Calculated values of gap between filled and empty levels and defect formation energy for point defects in crystals that contain sulfur

Calculations with PBEsol in GPAW gave the gap between filled and empty levels and defect formation energy of 10 point defects in crystals that contain sulfur, which are listed in the table.

| crystal | crystal structure | defect | gap between filled and empty levels (eV) | defect formation energy (eV) |
|---|---|---|---|---|
| MgZn3HgS5 | R3m | Mg-on-Zn antisite (site 2 of 3), cell of 30 atoms | 1.06 | -1.241 |
| Al2S3 | R-3c | F interstitial, cell of 31 atoms | 0.00 | -0.353 |
| Zn3TeSeS | P3m1 | S-on-Se antisite, cell of 24 atoms | 0.29 | -0.210 |
| Hf2Te3S3 | – | Te-on-S antisite (site 1 of 3), sheet, cell of 32 atoms | 0.00 | 0.535 |
| Sb4Te2SeS3 | – | Te vacancy (6-fold site), sheet, cell of 19 atoms | 0.00 | 1.379 |
| Zn3Hg2Se3S2 | R3m | Hg vacancy (next to 3 S and 1 Se), cell of 29 atoms | 0.00 | 2.025 |
| Cd2HgS3 | I-4m2 | S-on-Hg antisite, +1% biaxial strain in the (001) plane, cell of 30 atoms | 0.60 | 2.323 |
| SnSeS | R3m | S-on-Sn antisite (site 1 of 2), cell of 24 atoms | 0.40 | 2.371 |
| Cd2SeS | P3m1 | Cd vacancy (next to 3 S and 1 Se), cell of 35 atoms | 0.00 | 3.656 |
| InPS4 | I-4 | In vacancy, cell of 29 atoms | 0.25 | 3.897 |

In this set, the gap between filled and empty levels did not follow the defect formation energy in any clear way. Averaged over the 3 crystals that contain mercury, the gap between filled and empty levels was 0.55 eV, against 0.13 eV for the rest.

Defect energies were given for neutral defects, with atoms exchanged against the pure elements.